**A table of density of states near the Fermi level, mean nearest-neighbour distance and formation energy for crystals of three elements**

Each row of the table is one of 19 crystals of three elements, and the columns give the density of states near the Fermi level, mean nearest-neighbour distance and formation energy. These numbers were not measured but calculated, with PBE in VASP.

```
crystal,structure,DOS within 0.2 eV of the Fermi level (states/eV per atom),mean nearest-neighbour distance (Å),formation energy (eV/atom)
Cd3CS,Pmmm,0.06,2.38,0.4698
Li4AsI,I4/mmm,0.10,2.83,-0.5825
ZnPbTe2,R-3m,0.17,3.01,-0.2569
Cu3Ag3Sn2,R-3m,0.25,2.71,0.0743
Pt4Si3Ge,Pm,0.25,2.45,-0.6126
Bi4P3Cl3,Cm,0.26,2.59,-0.2344
Na6GeO,P-6m2,0.34,2.71,-0.2640
InAgSe2,P4/mmm,0.42,2.81,-0.2844
Pt3WSi4,Pm,0.43,2.47,-0.4974
MnRh2Sn,Heusler,0.48,2.73,-0.4177
Al2Ni3Cu,P-6m2,0.48,2.40,-0.4052
Mo2AlC,P6_3/mmc,0.51,2.29,-0.2062
Mn2BiSb,P-6m2,0.54,2.78,0.0840
Ti2PN,P4/mmm,0.58,2.33,-0.9952
TaNbGe2,R-3m,0.68,2.63,0.0063
MgRuP2,R3m,0.87,2.32,-0.1116
CoCu2Pt,P2/m,0.96,2.61,-0.0052
ScAlAu,half-Heusler,1.28,2.74,-0.6036
CoNi6Pt,P4/mmm,1.50,2.49,-0.0280
```

The density of states near the Fermi level and the formation energy show no clear connection in these results.